Here we compare minimum direct gaps for 10 crystals of space group R3m that contain phosphorus. The values come from calculations with HSE06, run in VASP. Before these calculations, the crystal structures had been relaxed with another method, PBEsol. The calculations do not give the mean atomic mass. It follows directly from the formula.

```
crystal	mean atomic mass (u)	minimum direct gap (eV)
Al4AsP3	34.47	3.017
Al5As4P	46.56	2.870
Al2GaInP4	45.30	2.220
Ga4AsP3	55.84	2.150
Ga4InP5	54.86	2.052
AlGa4As3P2	59.26	1.830
Al8Sb3AsP4	48.75	1.228
In4AsP3	78.39	1.081
AlInSbP	73.63	0.888
Al4GaSb2P3	51.41	0.543
```

The largest minimum direct gap belongs to Al4AsP3 (3.017 eV). The smallest minimum direct gap belongs to Al4GaSb2P3 (0.543 eV). In most cases, the minimum direct gap is smaller when the mean atomic mass is higher. This is a tendency, not a law.

Ga4AsP3 goes against this. Its mean atomic mass is higher than that of Al8Sb3AsP4, 55.84 u against 48.75 u. Yet its minimum direct gap is larger: 2.150 eV against 1.228 eV. Here is a group series: Al4AsP3 3.017 eV, Ga4AsP3 2.150 eV, In4AsP3 1.081 eV. The minimum direct gap decreases from each crystal to the next. Split the table in two. The 3 crystals that contain antimony average 0.886 eV in minimum direct gap, the others 2.174 eV.